### Films with (110) faces: minimum direct gap, ionisation energy and electron affinity

The following table holds calculated minimum direct gap, ionisation energy and electron affinity for 8 films with (110) faces. VASP was used with PBE for all of them. Before these calculations, all structures were relaxed with PBEsol.

| crystal | crystal structure | film | minimum direct gap (eV) | ionisation energy (eV) | electron affinity (eV) |
|---|---|---|---|---|---|
| SrZnTe2(110) | – | 9 Å, Zn at the surface | 0.197 | 5.67 | 5.470 |
| HfSiO4(110) | F-43m | 5.8 Å | 0.819 | 5.33 | 4.516 |
| InP(110) | zinc blende | 8.3 Å | 1.326 | 5.22 | 3.892 |
| CdS(110) | zinc blende | 10.3 Å | 1.644 | 5.92 | 4.281 |
| BaS(110) | rock salt | 20.2 Å | 1.702 | 3.80 | 2.161 |
| SiC(110) | zinc blende | 12.3 Å, H-capped | 1.811 | 5.08 | 3.274 |
| CuBS2(110) | I-42d | 3.5 Å | 2.163 | 5.83 | 3.691 |
| SiO2(110) | C222_1 | 8.7 Å | 5.291 | 8.25 | 3.075 |

Compare the electron affinity with the minimum direct gap. Where the electron affinity is larger, the minimum direct gap tends to be smaller. The tendency does not hold for CuBS2(110) and BaS(110). The electron affinity of CuBS2(110) is 3.691 eV, that of BaS(110) is 2.161 eV. The minimum direct gap of CuBS2(110) is 2.163 eV, that of BaS(110) is 1.702 eV, so it is larger for CuBS2(110). The minimum direct gap ranges from 0.197 eV for SrZnTe2(110) to 5.291 eV for SiO2(110).